# Table of volume per atom and density for crystals of space group R3m

The following volume per atom and density of 6 crystals of space group R3m were calculated with GPAW at the LDA level. The formula alone fixes the mean atomic mass, so this column is not a computed result.

| crystal | volume per atom (Å³) | density (g/cm³) | mean atomic mass (u) |
|---|---|---|---|
| ZnAlAsS | 20.43 | 4.1 | 50 |
| TaSiC2 | 12.28 | 7.9 | 58 |
| NbAg3TeS3 | 25.53 | 5.2 | 80 |
| PtSiSnC | 14.78 | 9.9 | 88 |
| InCdAsTe | 29.83 | 6.0 | 107 |
| CdHgTeSe | 30.11 | 7.2 | 130 |

The volume per atom ranges from 12.28 Å³ for TaSiC2 to 30.11 Å³ for CdHgTeSe. Where the mean atomic mass is higher, the volume per atom is mostly larger too. Compare TaSiC2 with ZnAlAsS: the mean atomic mass is 58 u against 50 u, while the volume per atom is 12.28 Å³ against 20.43 Å³, so the volume per atom of TaSiC2 is smaller despite its higher mean atomic mass. For the 3 crystals that contain tellurium, the mean volume per atom comes to 28.49 Å³, while the other crystals give 15.83 Å³.